# Calculated densities of states near the Fermi level of crystals of space group Imma

This table gives the densities of states near the Fermi level of 10 crystals of space group Imma, as obtained from r2SCAN calculations carried out in VASP 6.6.1. We did not relax the structures again. They had already been relaxed with PBEsol. The column with the mean atomic mass contains no calculated values. These follow from the formula of each crystal.

| crystal | DOS within 0.2 eV of the Fermi level (states/eV per atom) | mean atomic mass (u) |
|---|---|---|
| RbHg2 | 0.55 | 162.22 |
| TaVRe | 0.77 | 139.37 |
| HfVRe | 0.44 | 138.55 |
| ZrVRe | 0.52 | 109.46 |
| TiVRe | 0.44 | 95.01 |
| CdCuAg | 0.33 | 94.61 |
| MgCuAg | 0.37 | 65.24 |
| CaZn2 | 0.47 | 56.95 |
| SrNbO3 | 0.26 | 45.70 |
| Si4C | 0.12 | 24.87 |

Looking down the table, one sees that the density of states near the Fermi level mostly follows the mean atomic mass: crystals with a higher mean atomic mass usually have a higher density of states near the Fermi level. A comparison of CdCuAg with CaZn2 runs against this tendency: CdCuAg has a higher mean atomic mass (94.61 u against 56.95 u), and yet its density of states near the Fermi level, 0.33 states/eV per atom, is lower than the 0.47 states/eV per atom of CaZn2.